### Calculated volume per atom and density of crystals that contain tin

We report calculated volume per atom and density for 9 crystals that contain tin. Calculations used PBEsol in GPAW.

```
crystal              volume per atom (Å³)  density (g/cm³)
MgSnH3 (Cmcm)                      12.024              4.0
Ge3Sn2C7 (P3m1)                    12.519              6.0
Ni3Au3Sn2 (Pm)                     15.491             13.5
NiCuSn2 (P-3m1)                    17.429              8.6
Si5GeSnC (Cm)                      18.933              3.8
GeSn3C2 (P6_3mc)                   19.477              6.4
Pd3Pt2Ge2Sn3 (P3m1)                19.720             10.2
In2CuSn (P2_1/m)                   21.604              7.9
Sr2Sn (Pnma)                       36.655              4.4
```

- Among the listed crystals, volume per atom is largest for Sr2Sn (36.655 Å³) and smallest for MgSnH3 (12.024 Å³).
- Volume per atom and density show no systematic correlation here.
- The density follows from the mean atomic mass in u divided by the volume per atom in Å³, multiplied by 1.6605 for g/cm³.